# Calculated density of states near the Fermi level and degree of spin polarisation near the Fermi level of crystals that contain zinc

Listed below are the density of states near the Fermi level and degree of spin polarisation near the Fermi level of 6 crystals that contain zinc. The numbers come from calculations with PW91 as the method and FLEUR as the code. All calculations start from structures that were relaxed earlier with PBE. The column of mean atomic mass comes from the formula, not from the calculations.

```
crystal  structure  DOS within 0.2 eV of the Fermi level (states/eV per atom)  mean atomic mass (u)  degree of spin polarisation (%)
Zn4FeCu     P6/mmm                                                      0.534                  63.5                            58.75
MnZnPd2       Pmmm                                                      0.307                  83.3                            15.78
Mn3ZnC       Pm-3m                                                      0.649                  48.4                            34.31
MnZnO2    I4_1/amd                                                      0.077                  38.1                            70.23
ZnCoO2        R-3m                                                      0.722                  39.1                            99.85
ZnCo2Ge    Heusler                                                      0.642                  64.0                            41.00
```

In most pairs of crystals, the one with the higher mean atomic mass has the lower degree of spin polarisation near the Fermi level. The mean atomic mass of Zn4FeCu is higher than that of Mn3ZnC, 63.5 u compared with 48.4 u, and still its degree of spin polarisation near the Fermi level is higher: 58.75 % for Zn4FeCu, 34.31 % for Mn3ZnC. If only the 3 crystals that contain manganese are taken, the mean degree of spin polarisation near the Fermi level is 40.11 %. For the crystals that remain it is 66.53 %.